Calculations with WC in SIESTA supplied the band gap, electron affinity and ionisation energy shown here for 10 films with (0001) faces. Prior to these calculations, PBEsol was used to relax the structures.

```
crystal        crystal structure             film  band gap (eV)  electron affinity (eV)  ionisation energy (eV)
Cu3AuO2(0001)               R-3m            8.7 Å           0.29                    5.21                     5.5
Ge3N4(0001)               P6_3/m            4.6 Å           0.47                    5.52                     6.0
Si(0001)                P6_3/mmc  9.5 Å, H-capped           0.79                    3.80                     4.6
SiGe(0001)                  R-3m  6.4 Å, H-capped           1.51                    3.20                     4.7
Y2O3(0001)                  R-3c            5.0 Å           2.70                    0.55                     3.2
TiZnO3(0001)                 R-3            4.6 Å           2.87                    3.15                     6.0
SiO2(0001)                P3_221            5.5 Å           3.55                    4.78                     8.3
Al2O3(0001)                 R-3c            4.3 Å           3.58                    2.17                     5.7
Lu2O3(0001)                P-3m1           17.2 Å           3.68                    2.75                     6.4
La2O3(0001)                P-3m1           12.1 Å           4.00                    1.42                     5.4
```

Band gap and electron affinity tend to move in opposite directions here: where the band gap is larger, the electron affinity is usually smaller. Lu2O3(0001) and Y2O3(0001) run against this tendency: Lu2O3(0001) has the larger band gap of the two (3.68 eV against 2.70 eV), yet its electron affinity is larger (2.75 eV against 0.55 eV). Of the entries, 7 contain oxygen. Their mean band gap is 2.95 eV, against 0.92 eV for the remainder.